# Calculated density and formation energy of crystals that contain silver

The table lists the calculated density and formation energy of 10 crystals that contain silver, obtained at the PET-OMAD-S level with UPET. Unlike the other columns, the mean atomic mass required no calculation beyond the formula.

| crystal | density (g/cm³) | formation energy (eV/atom) | mean atomic mass (u) |
|---|---|---|---|
| Ca2AgGe (Amm2) | 4.4 | -0.4530 | 65 |
| Y3Zn2Ag (P-3m1) | 6.3 | -0.3515 | 84 |
| Cu2AgPd3Sn2 (Pm) | 10.6 | -0.2803 | 99 |
| Mg3Ag5 (C222) | 7.4 | -0.1890 | 77 |
| NaAg4Sb2 (R-3m) | 7.5 | -0.0807 | 100 |
| GaAg6Sb (Pmm2) | 9.9 | 0.0048 | 105 |
| CuAg2Sb (Pmn2_1) | 9.6 | 0.0849 | 100 |
| Al3Ag (P6_3/mmc) | 4.4 | 0.1538 | 47 |
| AgPtRu3 (R3m) | 14.1 | 0.2342 | 121 |
| AgCSN (R3m) | 3.2 | 0.2659 | 41 |

Among these crystals, AgCSN had the highest formation energy, at 0.2659 eV/atom, and Ca2AgGe the lowest, at -0.4530 eV/atom. Knowing the formation energy of a crystal here said little about its mean atomic mass.